### Films that contain gallium and their calculated band gap and mean nearest-neighbour distance

The values in the table come from PBE calculations in VASP and give the band gap and mean nearest-neighbour distance of 9 films that contain gallium.

| crystal | crystal structure | film | band gap (eV) | mean nearest-neighbour distance (Å) |
|---|---|---|---|---|
| ScGaAu(11-20) | P6_3mc | 8.9 Å | 0.0 | 2.691 |
| Al2Ga2BiSb2As(11-20) | – | 9 Å, As at the surface | 0.7 | 2.608 |
| GaMoSi(0001) | P3_212 | 8.8 Å | 0.0 | 2.567 |
| CaGa2As2(11-20) | R-3m | 8.1 Å | 0.2 | 2.554 |
| GaInAs2(11-20) | P3m1 | 4.2 Å | 1.8 | 2.483 |
| ScGaInN3(100) | P2_1/m | 11.1 Å | 0.0 | 2.107 |
| GaN(110) | zinc blende | 6.4 Å | 1.5 | 1.905 |
| Ga2O3(0001) | R-3c | 9.1 Å | 2.6 | 1.900 |
| AlGa2InO6(100) | – | 12 Å, In at the surface | 2.3 | 1.885 |

Where the band gap is larger, the mean nearest-neighbour distance is mostly smaller. An exception is Al2Ga2BiSb2As(11-20): its band gap of 0.7 eV is larger than that of ScGaInN3(100) (0.0 eV), while its mean nearest-neighbour distance of 2.608 Å is larger than that of ScGaInN3(100) (2.107 Å).